**Computed elastic constant C44 and minimum direct gap of selected crystals of four elements**

The table lists the elastic constant C44 and minimum direct gap of 10 crystals of four elements, as calculated at the r2SCAN+D3(BJ) level with the unnamed plane-wave code.

```
crystal      structure  C44 (GPa)  minimum direct gap (eV)
In4TeSeS2         P3m1         10                     0.62
Ga4TeSeS2         P3m1         10                     0.85
LuBiS2O         P4/nmm         12                     1.01
Al3Ga2InAs6       P31m         34                     1.35
Al4TeSeS2         P3m1          9                     1.76
AlInCu2O4        P-3m1         26                     1.86
Ba2TiSiO6        Fm-3m        175                     2.65
ScGaIn2O6           R3         75                     3.29
Mg2TiSiO6           R3         99                     4.00
Ba2TaAlO6        Fm-3m        143                     4.15
```

A larger minimum direct gap is, in most cases, accompanied by a higher elastic constant C44. Not every pair fits. For Al4TeSeS2 the minimum direct gap is 1.76 eV and the elastic constant C44 is 9 GPa. For LuBiS2O they are 1.01 eV and 12 GPa. The elastic constant C44 of Al4TeSeS2 is lower, although its minimum direct gap is larger. The extremes of the elastic constant C44 are given by Ba2TiSiO6 with 175 GPa at the upper end and by Al4TeSeS2 with 9 GPa at the lower end.